**Crystals with the fcc structure: lattice parameter a, elastic constant C11, elastic constant C12 and shear modulus**

Below you'll find lattice parameter a, elastic constant C11, elastic constant C12 and shear modulus for 10 crystals with the fcc structure. These are calculated values. I used VASP 6.6.1 with PBE+rVV10L.

```
crystal  a (Å)  C11 (GPa)  C12 (GPa)  shear modulus (GPa)
Ru        3.80     492.08      233.2                196.1
Rh        3.82     431.19      189.9                161.4
Fe        3.47     348.38      151.1                147.1
Pt        3.95     322.88      231.3                 58.9
Ni        3.50     285.72      166.1                 98.0
Pd        3.92     217.00      163.0                 47.7
Cu        3.62     183.65      129.2                 53.4
Au        4.13     167.46      143.8                 21.1
Ag        4.11     123.58       90.9                 30.9
Sn        4.79      50.85       50.0                  5.8
```

Elastic constant C11 and elastic constant C12 tend to go together. Where the elastic constant C11 is higher, the elastic constant C12 is usually higher too. Compare Fe with Ni. Fe has a higher elastic constant C11 (348.38 GPa against 285.72 GPa). Its elastic constant C12, though, is lower: 151.1 GPa against 166.1 GPa. The highest elastic constant C12 in the table belongs to Ru (233.2 GPa). The lowest belongs to Sn (50.0 GPa).